For this exercise I calculated the Young's modulus, bulk modulus, formation energy and transverse speed of sound of 9 crystals that contain niobium with r2SCAN, running the unnamed code, and collected the results in the table below.

<table>
<tr><th>crystal</th><th>Young's modulus (GPa)</th><th>bulk modulus (GPa)</th><th>formation energy (eV/atom)</th><th>transverse speed of sound (km/s)</th></tr>
<tr><td>Ta2NbN3 (R32)</td><td>606</td><td>350.7</td><td>-1.34</td><td>4.43</td></tr>
<tr><td>TaNb2N3 (R32)</td><td>582</td><td>340.9</td><td>-1.34</td><td>4.79</td></tr>
<tr><td>HfNbN (P4/nmm)</td><td>304</td><td>220.4</td><td>-1.24</td><td>3.27</td></tr>
<tr><td>NbAl6W (Cmmm)</td><td>250</td><td>147.9</td><td>-0.31</td><td>4.15</td></tr>
<tr><td>Nb3V3CoRh (R3)</td><td>247</td><td>213.4</td><td>-0.16</td><td>3.37</td></tr>
<tr><td>Nb6AlIr (Pm-3)</td><td>247</td><td>199.9</td><td>-0.38</td><td>3.19</td></tr>
<tr><td>Nb5VNi2 (P-4m2)</td><td>221</td><td>193.0</td><td>-0.06</td><td>3.17</td></tr>
<tr><td>Ti2NbPt (Heusler)</td><td>175</td><td>181.7</td><td>-0.58</td><td>2.55</td></tr>
<tr><td>TaNbMo (P3m1)</td><td>162</td><td>209.4</td><td>-0.08</td><td>2.22</td></tr>
</table>

- A mean formation energy of -1.31 eV/atom holds for the 3 crystals that contain nitrogen, and one of -0.26 eV/atom for all others.
- On the whole, formation energy falls as Young's modulus rises in this table, though not in every case.
- There are exceptions, such as Nb3V3CoRh and Ti2NbPt: Nb3V3CoRh has the higher Young's modulus (247 GPa against 175 GPa), yet its formation energy is higher (-0.16 eV/atom against -0.58 eV/atom).